## Computed densities of states near the Fermi level, crystals with the rock-salt structure

Here we list 10 crystals with the rock-salt structure together with their densities of states near the Fermi level. The values are results of PBE+SOC calculations that we run in Elk. We relax the crystal structures with PBEsol before these calculations. The column for mean atomic mass comes from the formula alone.

| crystal | DOS within 0.2 eV of the Fermi level (states/eV per atom) | mean atomic mass (u) |
|---|---|---|
| ScN | 0.023 | 29 |
| HfN | 0.300 | 96 |
| ZrN | 0.325 | 53 |
| AuCl | 0.345 | 116 |
| HgS | 0.445 | 116 |
| InBi | 0.470 | 162 |
| NbN | 0.479 | 53 |
| InP | 0.529 | 73 |
| InAs | 0.560 | 95 |
| MnS | 0.614 | 43 |

We find no clear link between density of states near the Fermi level and mean atomic mass in these data. On average, the density of states near the Fermi level comes to 0.282 states/eV per atom for the 4 crystals that contain nitrogen and to 0.494 states/eV per atom for the rest. Compare InBi and NbN: almost equal in density of states near the Fermi level (0.470 states/eV per atom, 0.479 states/eV per atom), they part clearly in mean atomic mass (162 u, 53 u).